Each row is one of 16 point defects in crystals that contain magnesium. The columns give the distance to the site's neighbours, gap between filled and empty levels and maximum atomic spin moment. These were calculated in the unnamed code with PBEsol.

```
crystal    crystal structure                      defect  mean distance to neighbours (Å)  gap between filled and empty levels (eV)  max. spin moment of an atom (μB)
MgZnO2                  P3m1                    16.7% Mn                             2.02                                      0.00                              3.82
Mg3BN3              P6_3/mmc                      25% Ge                             1.79                                      0.00                              0.18
MgO2                    Pa-3  Lu-doped, cell of 48 atoms                             2.20                                      0.00                              0.07
MgCdSn2O6                 R3  Al-doped, cell of 40 atoms                             1.96                                      0.00                              0.09
MgS                   P6_3mc  Cu-doped, cell of 32 atoms                             2.32                                      0.00                              0.38
MgZnSn2O6                 R3  Cu-doped, cell of 40 atoms                             2.06                                      0.00                              0.63
MgSe               rock salt  Si-doped, cell of 54 atoms                             2.75                                      0.00                              0.74
Mg2AlAgS4              I-42m  Fe-doped, cell of 64 atoms                             2.30                                      0.10                              3.17
MgTa2O6             P4_2/mnm  Cu-doped, cell of 36 atoms                             2.10                                      0.21                              0.62
Mg2CdSeS2             Cmc2_1  Sb-doped, cell of 36 atoms                             2.77                                      0.25                              0.30
MgSiN2                Pna2_1  Ge-doped, cell of 32 atoms                             2.23                                      0.33                              0.22
MgMoO4                  C2/m   P-doped, cell of 48 atoms                             2.23                                      0.39                              0.36
MgCN2                   R-3m  Sb-doped, cell of 64 atoms                             2.48                                      0.42                              0.29
La2MgHfO6             P2_1/c   N-doped, cell of 40 atoms                             2.13                                      0.48                              0.61
MgSnO2                P2_1/m  Ga-doped, cell of 32 atoms                             2.00                                      0.52                              0.08
Mg2ZrO4                I-42d                     12.5% N                             2.05                                      0.56                              0.59
```

Compare Cu-doped MgTa2O6 (maximum atomic spin moment 0.62 μB) with N-doped La2MgHfO6 (maximum atomic spin moment 0.61 μB). The maximum atomic spin moment is nearly the same. The gap between filled and empty levels is not: 0.21 eV against 0.48 eV. The maximum atomic spin moment and the gap between filled and empty levels show no clear relation in this table.